# Maximum atomic spin moment and density of states near the Fermi level of vanadium-doped crystals: calculated values

For 8 vanadium-doped crystals, I calculated the maximum atomic spin moment and density of states near the Fermi level with r2SCAN in the unnamed code. The results are in the table below. For the structures themselves, I relied on an earlier relaxation with PBEsol.

```
crystal       crystal structure                                                               defect  max. spin moment of an atom (μB)  DOS within 0.4 eV of the Fermi level (states/eV per atom)
ZrHfTiN3                   P3m1                                            V-doped, cell of 24 atoms                             1.662                                                        0.3
Li5TiAs2N                P4/mmm                                            V-doped, cell of 36 atoms                             0.869                                                        0.1
ZrHfTi2N4                 I-4m2                                            V-doped, cell of 32 atoms                             1.609                                                        0.4
HfTi3CN3                    R3m  V-doped, +4.5% biaxial strain in the (0001) plane, cell of 32 atoms                             1.599                                                        0.3
ScTe                  NiAs type    V-doped, +1% biaxial strain in the (0001) plane, cell of 36 atoms                             2.552                                                        0.7
Sr2RuSnO6                  I4/m                                            V-doped, cell of 40 atoms                             1.137                                                        0.2
HfTi2WO8                   Pmm2                                            V-doped, cell of 24 atoms                             1.233                                                        0.2
Zr2HfTi2NbN6               Amm2                                            V-doped, cell of 24 atoms                             1.461                                                        0.4
```

Crystals with a higher density of states near the Fermi level tend, on the whole, to have a larger maximum atomic spin moment as well. This does not hold for V-doped Zr2HfTi2NbN6 and V-doped ZrHfTiN3. The density of states near the Fermi level of V-doped Zr2HfTi2NbN6 is higher, at 0.4 states/eV per atom against 0.3 states/eV per atom, but its maximum atomic spin moment is smaller, at 1.461 μB against 1.662 μB.